Calculated density and mean nearest-neighbour distance for crystals that contain tungsten

Using LAMMPS 22 Jul 2025 at the EAM level, we computed the density and mean nearest-neighbour distance of 9 crystals that contain tungsten. The table collects these results. The column with the mean atomic mass comes straight from the formula, not from the calculations.

```
crystal,structure,density (g/cm³),mean atomic mass (u),mean nearest-neighbour distance (Å)
W4Mo3,I4/mmm,15.27,146,2.741
TaW4,C2/m,18.78,183,2.731
TaWMo,Amm2,15.53,154,2.759
TaFe8W3,P3m1,12.69,98,2.501
TaW4Mo3,Pm,14.88,151,2.629
Ta2PtW,Ama2,17.60,185,2.659
AlW3,Immm,14.55,145,2.741
Ta3W4Mo,Pm,16.86,172,2.635
W5Mo2,Fmmm,16.67,159,2.737
```

The mean nearest-neighbour distance is largest for TaWMo, at 2.759 Å, and smallest for TaFe8W3, at 2.501 Å. For these crystals, the mean nearest-neighbour distance and the density appear to vary independently of each other. Although TaW4 and AlW3 agree closely in mean nearest-neighbour distance (2.731 Å and 2.741 Å), the density of TaW4 is 18.78 g/cm³ and that of AlW3 is 14.55 g/cm³.